Each row is one of 10 single layers. The columns give the mean nearest-neighbour distance and band gap. These were calculated in VASP with BLYP.

| crystal | mean nearest-neighbour distance (Å) | band gap (eV) |
|---|---|---|
| C | 1.429 | 0.00 |
| Si | 2.269 | 0.00 |
| HfSnN2Cl2 | 2.356 | 1.41 |
| ZrSnN2Cl2 | 2.364 | 1.32 |
| Mo2Se3S | 2.517 | 1.22 |
| WMo3Se6S2 | 2.519 | 1.24 |
| W3MoSe6S2 | 2.520 | 1.31 |
| W2Se3S | 2.521 | 1.36 |
| WMoSe3S | 2.522 | 1.26 |
| HfSiTe | 2.822 | 0.00 |

No clear tendency connects the mean nearest-neighbour distance with the band gap in these crystals. Mean band gap of the 5 crystals that contain sulfur: 1.28 eV. Mean band gap of the others: 0.55 eV.